Crystals that contain silicon: mean nearest-neighbour distance and Young's modulus

The table below lists mean nearest-neighbour distance and Young's modulus for 15 crystals that contain silicon. All values were calculated at the SevenNet-0+D3(BJ) level with SevenNet 0.13.0.

<table>
<tr><th>crystal</th><th>structure</th><th>mean nearest-neighbour distance (Å)</th><th>Young's modulus (GPa)</th></tr>
<tr><td>Hf2SiGeO8</td><td>Imm2</td><td>1.8696</td><td>244.89</td></tr>
<tr><td>WSiGe2O8</td><td>C2/m</td><td>1.8558</td><td>274.31</td></tr>
<tr><td>Hf2SiSnO8</td><td>Imm2</td><td>1.9155</td><td>239.49</td></tr>
<tr><td>Zr2HfSiO8</td><td>Immm</td><td>1.9230</td><td>216.75</td></tr>
<tr><td>TiSiO4</td><td>R-3m</td><td>1.6969</td><td>78.73</td></tr>
<tr><td>Ti2SiSnO8</td><td>Cmm2</td><td>1.8776</td><td>273.75</td></tr>
<tr><td>Li2SiGeO5</td><td>Cc</td><td>1.7168</td><td>95.71</td></tr>
<tr><td>TiSiN2O</td><td>Cc</td><td>1.7116</td><td>101.36</td></tr>
<tr><td>TiSiO4</td><td>I4_1md</td><td>1.7931</td><td>340.78</td></tr>
<tr><td>AlInSi2O7</td><td>C2/m</td><td>1.7009</td><td>154.49</td></tr>
<tr><td>In4Si3GeO14</td><td>R-3m</td><td>1.8887</td><td>225.76</td></tr>
<tr><td>ZnAlGaSiAs4</td><td>I-4</td><td>2.4045</td><td>64.80</td></tr>
<tr><td>SiGeSn2O8</td><td>Pm</td><td>1.9094</td><td>270.45</td></tr>
<tr><td>Cd4SiSnO8</td><td>F-43m</td><td>1.9557</td><td>102.04</td></tr>
<tr><td>Si3Ge3As2P4</td><td>Cm</td><td>2.3168</td><td>41.19</td></tr>
</table>

Of the crystals listed, ZnAlGaSiAs4 has the largest mean nearest-neighbour distance, at 2.4045 Å, and TiSiO4 (R-3m) the smallest, at 1.6969 Å. In these data the Young's modulus is not a useful indicator of the mean nearest-neighbour distance. Whether each of these crystals can be synthesised is not shown by calculations of this kind, and some are known only on paper.